The table below lists the band gaps of 12 crystals that contain zinc, which we calculate with HSE06 in VASP 6.6.1. A relaxation with r2SCAN provides the crystal structures used here. The column for mean atomic mass comes from the formula alone and not from the calculations.

```
crystal        structure  mean atomic mass (u)  band gap (eV)
Mg5ZnO6           P4/mmm                    24          4.700
Mg3Zn2O5            Immm                    28          4.491
MgZnO2              P3m1                    30          3.517
Zn3CdS4             Pmm2                    55          2.909
Zn7Se3S4             R3m                    59          2.609
MgZn3Te4            P3m1                    91          2.263
LaScZnO4            I4mm                    45          2.067
Sc2ZnSe4          spinel                    67          1.034
Zn4Sn4Sb2AsP5         P1                    76          0.967
Zn3CdTe2Se2         P3m1                    90          0.870
Zn3PbS4            Pm-3m                    66          0.000
Zn4PbSe2S3          I4mm                    72          0.000
```

The mean atomic mass and the band gap largely run against each other: a higher mean atomic mass usually comes with a smaller band gap. MgZn3Te4 and Zn3PbS4 go against this tendency: MgZn3Te4 has the higher mean atomic mass (91 u against 66 u), yet its band gap is larger (2.263 eV against 0.000 eV). For the crystals that contain magnesium, 4 in number, the mean band gap is 3.743 eV, while the remaining crystals average 1.307 eV.